Effective hole mass and volume per atom of crystals of space group I-4m2 that contain arsenic

All values of effective hole mass and volume per atom in this table come from rSCAN calculations performed with GPAW on 6 crystals of space group I-4m2 that contain arsenic.

| crystal | hole mass (mₑ) | volume per atom (Å³) |
|---|---|---|
| AlGa2SbAs2 | 0.13 | 24.758 |
| AlGa2As2P | 0.20 | 22.086 |
| AlIn2As3 | 0.12 | 26.401 |
| AlGa2As3 | 0.17 | 22.908 |
| AlB2As3 | 0.24 | 16.531 |
| Al2InSbAs2 | 0.18 | 26.712 |

There is a general tendency for the volume per atom to be smaller where the effective hole mass is larger. Compared with AlGa2SbAs2, Al2InSbAs2 has a larger effective hole mass (0.18 mₑ vs. 0.13 mₑ) and still a larger volume per atom (26.712 Å³ vs. 24.758 Å³), contrary to the trend. Of all entries, AlB2As3 has the smallest volume per atom at 16.531 Å³, whereas Al2InSbAs2 reaches 26.712 Å³, the largest volume per atom listed.